Computed maximum zone-centre phonon frequency without LO shift, density and isotopically pure lattice thermal conductivity at 300 K for crystals that contain indium

The table lists the maximum zone-centre phonon frequency without LO shift, density and isotopically pure lattice thermal conductivity at 300 K of 8 crystals that contain indium, calculated with r2SCAN in the unnamed plane-wave code.

| crystal | max. phonon at Γ, no LO shift (cm⁻¹) | density (g/cm³) | lattice thermal conductivity at 300 K, single isotopes (W/(m K)) |
|---|---|---|---|
| AlIn4P5 (R3m) | 439 | 4.317 | 33 |
| Al2GaIn2As5 (R3m) | 373 | 4.830 | 19 |
| In6SbAs3P2 (P3m1) | 320 | 5.303 | 13 |
| InAlSb2 (Pmn2_1) | 306 | 4.977 | 13 |
| GaIn4Sb2P3 (Imm2) | 314 | 5.118 | 11 |
| InCuTe2 (P-4m2) | 178 | 5.929 | 8 |
| InCuSe2 (P-4m2) | 208 | 5.678 | 8 |
| In2CuAgTe4 (I-4) | 170 | 5.886 | 4 |

The maximum zone-centre phonon frequency without LO shift mostly rose with the isotopically pure lattice thermal conductivity at 300 K across the table. Against this, InAlSb2 had a higher isotopically pure lattice thermal conductivity at 300 K than GaIn4Sb2P3 (13 W/(m K) and 11 W/(m K)), while its maximum zone-centre phonon frequency without LO shift was lower (306 cm⁻¹ and 314 cm⁻¹). The isotopically pure lattice thermal conductivity at 300 K was highest for AlIn4P5, with 33 W/(m K), and lowest for In2CuAgTe4, with 4 W/(m K). For the 3 entries that contain aluminium, the mean isotopically pure lattice thermal conductivity at 300 K came to 22 W/(m K). For the others it came to 9 W/(m K).